# Debye temperature and Young's modulus for crystals of space group Imm2

13 crystals of space group Imm2 are listed below with their Debye temperature and Young's modulus. All values were calculated with SevenNet-l3i5 in SevenNet.

\begin{tabular}{lrr}
\hline
crystal & elastic Debye temperature (K) & Young's modulus (GPa) \\
\hline
AlB2N3 & 1187.0 & 414.3 \\
CdHg4Te5 & 131.9 & 32.3 \\
SiGe & 377.6 & 99.5 \\
Zr3Mn3Ir3Si2Ge & 245.2 & 96.3 \\
AlB2P3 & 692.1 & 183.8 \\
Al5AsP4 & 467.2 & 102.4 \\
Al3As2P & 381.9 & 88.2 \\
Hg5TeSe2S2 & 140.2 & 34.3 \\
NiRu5Si3Ge3 & 229.6 & 67.5 \\
TaVN2 & 503.4 & 300.8 \\
ZrHfCrN3 & 486.4 & 252.3 \\
ZrHfTi2VN5 & 582.7 & 296.4 \\
AlB2As3 & 399.7 & 109.9 \\
\hline
\end{tabular}

Range of the Young's modulus: from 32.3 GPa for CdHg4Te5 to 414.3 GPa for AlB2N3. In most cases, the Young's modulus is higher where the Debye temperature is higher. AlB2P3 has a higher Debye temperature than TaVN2 (692.1 K against 503.4 K). Its Young's modulus is nevertheless lower: 183.8 GPa against 300.8 GPa. The mean Young's modulus is 315.9 GPa among the 4 crystals that contain nitrogen and 90.5 GPa among the others. AlB2N3 414.3 GPa, AlB2P3 183.8 GPa, AlB2As3 109.9 GPa: one element replaced down the group, the Young's modulus down at each step.